## Calculated surface energy and minimum direct gap of films with (010) faces

We computed the surface energy and minimum direct gap of 19 films with (010) faces with PBEsol in GPAW 26.7.0. The values are listed below.

\begin{tabular}{lrrrr}
\hline
crystal & crystal structure & film & surface energy (J/m²) & minimum direct gap (eV) \\
\hline
Al2CdSnSb4(010) & Cm & 11.2 Å & 0.515 & 0.4 \\
Ge5Te3S2(010) & Cm & 4.0 Å & 0.243 & 1.3 \\
Al4Sb3As(010) & Cm & 10.7 Å & 0.641 & 0.8 \\
BaGa2As2(010) & P2\_1/c & 9.9 Å & 0.826 & 0.7 \\
ScInCu2O4(010) & C2/m & 8.1 Å & 1.047 & 0.8 \\
YScIn2N4(010) & Cm & 6.6 Å & 1.991 & 0.3 \\
AlGaInAs3(010) & Imm2 & 4.1 Å & 0.561 & 1.4 \\
Sn2Sb2Te4Se(010) & Cm & 12.2 Å & 0.227 & 0.4 \\
Al6Sb3As2P(010) & Cm & 18.7 Å & 0.624 & 0.9 \\
InAlN2(010) & Pmc2\_1 & 17.3 Å & 1.631 & 1.2 \\
SrSnS3(010) & Pnma & 5.8 Å & 0.549 & 1.6 \\
MgZnO2(010) & C2/m & 7.5 Å & 1.954 & 0.9 \\
La2MgTiO6(010) & P2\_1/c & 5.6 Å & 1.128 & 3.5 \\
Li2LuBiS4(010) & C2/m & 7.7 Å & 0.663 & 2.3 \\
TiO2(010) & Pbcn & 11.0 Å & 1.073 & 2.6 \\
NaLiY2Se4(010) & C2/m & 6.1 Å & 0.902 & 1.2 \\
Au2S3(010) & Fdd2 & 10.6 Å & 0.496 & 0.3 \\
Sc2AlIn3N6(010) & C2/m & 9.6 Å & 1.945 & 0.4 \\
AlGaS3(010) & C2/m & 3.6 Å & 0.367 & 1.5 \\
\hline
\end{tabular}

We find no clear connection between the minimum direct gap and the surface energy for these crystals. For the 4 crystals that contain oxygen, the mean minimum direct gap comes to 1.9 eV. The other crystals give a mean of 1.0 eV.